Here are 7 point defects in crystals that contain silicon with their maximum atomic spin moment and gap between filled and empty levels. These values come from PBEsol calculations run in GPAW 26.7.0. Before these calculations, the structures had been relaxed with a different method, PBE.

```
crystal,crystal structure,defect,max. spin moment of an atom (μB),gap between filled and empty levels (eV)
Si4Ge3Sn,Pm,"Si interstitial, +0.75% biaxial strain in the (100) plane, cell of 33 atoms",0.000,0.000
Si2GeN4,Cc,"Sb-doped, cell of 28 atoms",0.161,0.000
Si3Ge3N8,Cc,"Sb-doped, cell of 28 atoms",0.181,0.000
Si5GeN8,Pm,"Se-doped, cell of 28 atoms",0.120,0.038
SiO2,C2,"Ag-doped, cell of 24 atoms",0.214,0.382
MgSiO3,C2/m,"Cu-doped, cell of 30 atoms",0.639,0.734
NaLiSi2Ge2N6,Cm,5.56% C,0.233,0.846
```

As a rough rule, crystals with a larger gap between filled and empty levels here also tend to have a larger maximum atomic spin moment, though not in every case. Compare Se-doped Si5GeN8 with Sb-doped Si3Ge3N8. Although Se-doped Si5GeN8 has the larger gap between filled and empty levels, 0.038 eV against 0.000 eV, its maximum atomic spin moment of 0.120 μB is smaller than that of Sb-doped Si3Ge3N8, 0.181 μB.